We use GPAW to calculate, with MS2, the ionisation energy, electron affinity and minimum direct gap of 9 films that contain nitrogen. The table collects the results. PBEsol supplies the relaxed structures on which these calculations rest.

```
crystal         crystal structure                     film  ionisation energy (eV)  electron affinity (eV)  minimum direct gap (eV)
Ga5In2N7(110)                   –  11 Å, In at the surface                    4.77                    4.42                     0.35
GaIn2N3(110)                    –  11 Å, Ga at the surface                    5.66                    5.18                     0.48
InN(110)                        –  11 Å, In at the surface                    5.30                    4.82                     0.51
Ga3As2N(11-20)               P3m1                    5.6 Å                    5.22                    4.44                     0.88
Ga2PN(11-20)                  R3m                    5.3 Å                    5.38                    4.43                     0.95
GaN(110)                        –  11 Å, Ga at the surface                    5.91                    4.17                     1.78
ZnGeN2(010)                Pna2_1                    9.6 Å                    6.08                    4.31                     1.80
Al2Ga5N7(110)                   –  11 Å, Al at the surface                    5.55                    3.70                     2.04
BN(10-10)                wurtzite                    6.6 Å                    5.81                    1.11                     5.11
```

- We find the largest minimum direct gap for BN(10-10), at 5.11 eV, and the smallest minimum direct gap for Ga5In2N7(110), at 0.35 eV.
- Crystals with a larger minimum direct gap mostly have a smaller electron affinity.
- The tendency fails for InN(110) against Ga5In2N7(110): the minimum direct gap of InN(110) is larger (0.51 eV versus 0.35 eV), and still its electron affinity is larger (4.82 eV versus 4.42 eV).
- If we take the 3 crystals that contain indium, their minimum direct gap averages 0.45 eV. The rest average 2.09 eV.